Runs with PBEsol in GPAW 26.7.0 give the band gaps of 18 crystals that contain oxygen shown below. Structure relaxation precedes these calculations and uses PBE. The atomic mass column needs no calculation. Each value derives from the formula.

```
crystal                    mean atomic mass (u)  band gap (eV)
SiO2 (Fd-3m)                               20.0           5.46
Sr2ZrHfO6 (C2/m)                           54.1           3.66
LaScO3 (P3m1)                              46.4           3.43
TiO2 (C222_1)                              26.6           3.24
SrZrO3 (cubic perovskite)                  45.4           3.23
ScAlO3 (I4/mcm)                            24.0           2.75
TeO2 (P2_12_12_1)                          53.2           2.69
AlInO3 (R3c)                               38.0           2.21
KNaTa2O6 (P4/mmm)                          52.0           2.10
LiHf2BiO6 (P4/mmm)                         66.9           1.85
Hf4SiGeSn2O16 (Pmmm)                       54.5           1.83
Sr2GaAgO4 (P4/mmm)                         52.1           1.32
GeSnO4 (P2_12_12)                          42.6           0.97
Na2CuGe2O6 (P2_1/c)                        31.9           0.91
GeSnO4 (Pmmm)                              42.6           0.34
LiZr2GaO6 (P4/mmm)                         35.5           0.00
NbSb2O7F (Cmmm)                            42.5           0.00
IrRuO4 (Cmmm)                              59.5           0.00
```

No clear trend links mean atomic mass to band gap in this table.